## Ionisation energy, electron affinity and band gap calculated for films that contain nitrogen

For 14 films that contain nitrogen, the ionisation energy, electron affinity and band gap were computed at the PBE0@PBE level with GPAW 26.7.0. The results are collected in the table. All crystal structures had first been relaxed with PBEsol before the values were calculated.

| crystal | crystal structure | film | ionisation energy (eV) | electron affinity (eV) | band gap (eV) |
|---|---|---|---|---|---|
| AlN(001) | – | 10 Å, Al at the surface | 5.987 | 0.878 | 5.109 |
| Si2N2O(010) | Cmc2_1 | 5.5 Å | 7.674 | 2.855 | 4.819 |
| AlBN2(100) | Pmn2_1 | 12.7 Å | 6.225 | 1.550 | 4.675 |
| SiGeN2O(010) | Cc | 11.3 Å | 7.896 | 3.248 | 4.648 |
| BN(110) | – | 8 Å, B at the surface | 7.894 | 3.292 | 4.603 |
| GaAlN2(11-20) | R3m | 7.8 Å | 6.930 | 3.024 | 3.906 |
| AlGa2N3(11-20) | P3m1 | 7.9 Å | 6.901 | 3.193 | 3.708 |
| NbNO(001) | P2_1/c | 7.6 Å | 7.878 | 4.223 | 3.655 |
| Y2Si3N4O3(100) | P-42_1m | 11.4 Å | 5.775 | 2.153 | 3.621 |
| MgGeN2(11-20) | P3m1 | 6.4 Å | 6.325 | 3.266 | 3.059 |
| Li4HN(001) | – | 10 Å, Li at the surface | 3.603 | 1.039 | 2.563 |
| Al2GaIn3N6(010) | Cm | 10.0 Å | 6.414 | 3.938 | 2.475 |
| Ba3GaN3(0001) | P6_3/m | 11.4 Å | 3.877 | 1.671 | 2.206 |
| YIn2N3(010) | Immm | 4.8 Å | 4.966 | 2.940 | 2.026 |

Where the electron affinity is larger, the ionisation energy is, as a rule, higher too. An exception is formed by MgGeN2(11-20) and Si2N2O(010): the electron affinity of MgGeN2(11-20) (3.266 eV) is larger than that of Si2N2O(010) (2.855 eV), yet its ionisation energy (6.325 eV) is lower than that of Si2N2O(010) (7.674 eV). Of all entries, the electron affinity is largest for NbNO(001) (4.223 eV) and smallest for AlN(001) (0.878 eV).